Results: density of states near the Fermi level and degree of spin polarisation near the Fermi level for crystals of two elements

I ran PBEsol calculations in VASP for 10 crystals of two elements and collected their density of states near the Fermi level and degree of spin polarisation near the Fermi level in the table below. I did not relax the structures with the method used for these numbers. They were relaxed with PBE first. Mean atomic mass is taken from the formula and is not an output of the runs.

| crystal | mean atomic mass (u) | DOS within 0.2 eV of the Fermi level (states/eV per atom) | degree of spin polarisation (%) |
|---|---|---|---|
| MnRu3 (Pmmm) | 90 | 1.12 | 6.28 |
| Co2Ru3 (P-3m1) | 84 | 1.47 | 29.65 |
| CoAg (R-3m) | 83 | 1.12 | 74.29 |
| TiIn (WC type) | 81 | 1.31 | 29.28 |
| CoRh (WC type) | 81 | 1.15 | 18.73 |
| Ni5Pd3 (I4/mmm) | 77 | 1.69 | 79.06 |
| Fe7Pd (Cmmm) | 62 | 0.93 | 0.59 |
| MnNi3 (Pmmm) | 58 | 1.24 | 28.32 |
| Fe7Ni (C2/m) | 56 | 0.88 | 7.03 |
| Co4N (Pm-3m) | 50 | 1.37 | 80.74 |

I get the highest degree of spin polarisation near the Fermi level for Co4N, at 80.74 %, and the lowest degree of spin polarisation near the Fermi level for Fe7Pd, at 0.59 %. On the whole, the density of states near the Fermi level is higher where the degree of spin polarisation near the Fermi level is higher. I note CoAg against MnNi3 as an exception: the degree of spin polarisation near the Fermi level is 74.29 % vs. 28.32 %, so the degree of spin polarisation near the Fermi level of CoAg is higher, while its density of states near the Fermi level, 1.12 states/eV per atom, is lower than the 1.24 states/eV per atom I get for MnNi3.